# Computed work function, mean nearest-neighbour distance and density of states near the Fermi level of films that contain germanium

For 6 films that contain germanium, work function, mean nearest-neighbour distance and density of states near the Fermi level were calculated with PBE+D3(BJ) in CP2K. The table sums up what came out.

| crystal | crystal structure | film | work function (eV) | mean nearest-neighbour distance (Å) | DOS within 0.2 eV of the Fermi level (states/eV per atom) |
|---|---|---|---|---|---|
| SiGeC(010) | Imm2 | 6.8 Å | 4.814 | 2.006 | 0.2 |
| Si2GeC(11-20) | R3m | 7.0 Å | 4.521 | 1.995 | 0.2 |
| Ba6SiGe3Sb2(010) | – | 8 Å, Sb at the surface | 3.153 | 3.028 | 0.8 |
| Ba6SiGe3As2(010) | – | 8 Å, As at the surface | 3.127 | 2.988 | 0.8 |
| Ba2SiGe(010) | – | 8 Å, Si at the surface | 3.050 | 2.959 | 0.9 |
| Ba6SiGe3Pb2(010) | – | 8 Å, Pb at the surface | 3.030 | 3.036 | 0.9 |

The largest work function in the table belongs to SiGeC(010), at 4.814 eV, and the smallest to Ba6SiGe3Pb2(010), at 3.030 eV. In most cases a higher density of states near the Fermi level goes along with a smaller work function.